Computed distance to the site's neighbours and change in volume per atom of boron-doped crystals

We calculate the distance to the site's neighbours and change in volume per atom of 10 boron-doped crystals with PBEsol in VASP and collect the values in the table below.

```
crystal     crystal structure                                                               defect  mean distance to neighbours (Å)  change in volume (%)
Na2PdC2                 P-3m1                                            B-doped, cell of 30 atoms                            1.400                  1.57
Si4GeC3                 P-4m2                                            B-doped, cell of 32 atoms                            1.950                  1.42
NaBeSb               P6_3/mmc  B-doped, −1.6% biaxial strain in the (0001) plane, cell of 24 atoms                            2.282                  0.63
MnGeO3                    R-3                                            B-doped, cell of 40 atoms                            2.121                 −2.17
Cu2HgSiTe4              I-42m                                            B-doped, cell of 32 atoms                            2.303                 −2.61
NiSe2                    Pa-3                                            B-doped, cell of 24 atoms                            2.167                 −2.79
Si5Ge                   I-4m2                                            B-doped, cell of 30 atoms                            2.056                 −3.12
Si2GeN4                    Pm                                            B-doped, cell of 28 atoms                            1.614                 −3.69
Si5Sn                    P3m1                                            B-doped, cell of 24 atoms                            2.102                 −4.05
GeNi2O4                spinel                                            B-doped, cell of 28 atoms                            1.536                 −5.05
```

The change in volume per atom peaks at 1.57 % for B-doped Na2PdC2 and bottoms out at −5.05 % for B-doped GeNi2O4. The distance to the site's neighbours and the change in volume per atom show no clear relation in this table. B-doped NaBeSb and B-doped Cu2HgSiTe4 match closely in distance to the site's neighbours, 2.282 Å against 2.303 Å, but not in change in volume per atom, 0.63 % against −2.61 %.